Tin-doped crystals that contain arsenic: calculated distance to the site's neighbours and change in volume per atom

We calculated the distance to the site's neighbours and change in volume per atom of 12 tin-doped crystals that contain arsenic using PET-MAD-S 1.6+D3(BJ) as implemented in UPET 0.3.1, and the results are collected in the following table.

```
crystal	crystal structure	defect	mean distance to neighbours (Å)	change in volume (%)
AlInAsP	R3m	Sn-doped, −1.5% biaxial strain in the (0001) plane, cell of 28 atoms	2.5380	0.05
In2AsP	P3m1	Sn-doped, cell of 36 atoms	2.5886	0.26
In6As5N	P31m	Sn-doped, cell of 36 atoms	2.1409	0.31
GaInAs2	R3m	Sn-doped, +0.8% biaxial strain in the (0001) plane, cell of 28 atoms	2.6610	0.84
Al3GaSb3As	R3m	Sn-doped, cell of 32 atoms	2.7623	1.31
GaAlAs2	Pmn2_1	Sn-doped, cell of 32 atoms	2.5895	1.62
Al4Ga4SbAs7	Pm	Sn-doped, cell of 32 atoms	2.6009	1.69
Ga5AsP4	Cm	Sn-doped, cell of 30 atoms	2.4980	1.74
Al3Ga2SbAs4	R3m	Sn-doped, cell of 30 atoms	2.6890	1.76
Al5As3P2	R3m	Sn-doped, cell of 30 atoms	2.5718	1.83
In6As5P	C222	Sn-doped, cell of 24 atoms	2.7327	1.93
Ga3As2P	Imm2	Sn-doped, cell of 30 atoms	2.5429	2.50
```

The data do not reveal a clear dependence of the change in volume per atom on the distance to the site's neighbours. The distance to the site's neighbours of Sn-doped In2AsP (2.5886 Å) is close to that of Sn-doped Al4Ga4SbAs7 (2.6009 Å), yet the two differ markedly in change in volume per atom, with 0.26 % against 1.69 %.